The following table gives the maximum shift of a host atom, outward shift of the neighbours and defect formation energy for 11 point defects in crystals that contain yttrium. The values are results of MACE-MPA-0+D3(BJ) calculations run in MACE 0.3.16.

| crystal | crystal structure | defect | max. shift of a host atom (Å) | mean outward shift of neighbours (Å) | defect formation energy (eV) |
|---|---|---|---|---|---|
| Y2Sc3AlN6 | C2/m | N vacancy (site 1 of 2), cell of 35 atoms | 0.27 | 0.116 | 3.001 |
| Y2O3 | R-3c | Y vacancy, cell of 29 atoms | 0.34 | 0.296 | 3.467 |
| YN | P6_3/mmc | N vacancy, cell of 47 atoms | 0.12 | 0.121 | 3.490 |
| YGaN2 | P-4m2 | Ga vacancy, cell of 31 atoms | 0.49 | 0.224 | 4.292 |
| YInO3 | R32 | O vacancy (site 2 of 2), cell of 29 atoms | 0.21 | -0.044 | 4.609 |
| LaYAl2O6 | R32 | O vacancy (6-fold site), cell of 39 atoms | 0.31 | 0.124 | 6.525 |
| Y2Sc2AlN5 | R3m | Y vacancy (site 1 of 2), cell of 29 atoms | 0.15 | 0.151 | 7.355 |
| YSc2AlO6 | Cm | Sc vacancy (site 1 of 2), cell of 29 atoms | 0.96 | 0.187 | 10.307 |
| YAl3O6 | R3 | Al vacancy (site 2 of 3), cell of 39 atoms | 0.32 | 0.221 | 10.659 |
| LaYO3 | P3m1 | La vacancy, cell of 29 atoms | 0.78 | 0.285 | 11.953 |
| YNbO4 | P2_1 | Nb vacancy, cell of 23 atoms | 1.18 | 0.326 | 12.912 |

As a rule, though not without exceptions, a larger outward shift of the neighbours is accompanied by a larger maximum shift of a host atom. The trend does not hold for all pairs. The outward shift of the neighbours of the Y vacancy in Y2O3 is larger than that of the Sc vacancy in YSc2AlO6 (0.296 Å against 0.187 Å), but its maximum shift of a host atom is smaller (0.34 Å against 0.96 Å). The comparison between the N vacancy in YN and the O vacancy in YInO3 yields an additional exception, since the N vacancy in YN combines the larger outward shift of the neighbours (0.121 Å versus -0.044 Å) with a maximum shift of a host atom that is smaller than that of the O vacancy in YInO3 (0.12 Å versus 0.21 Å).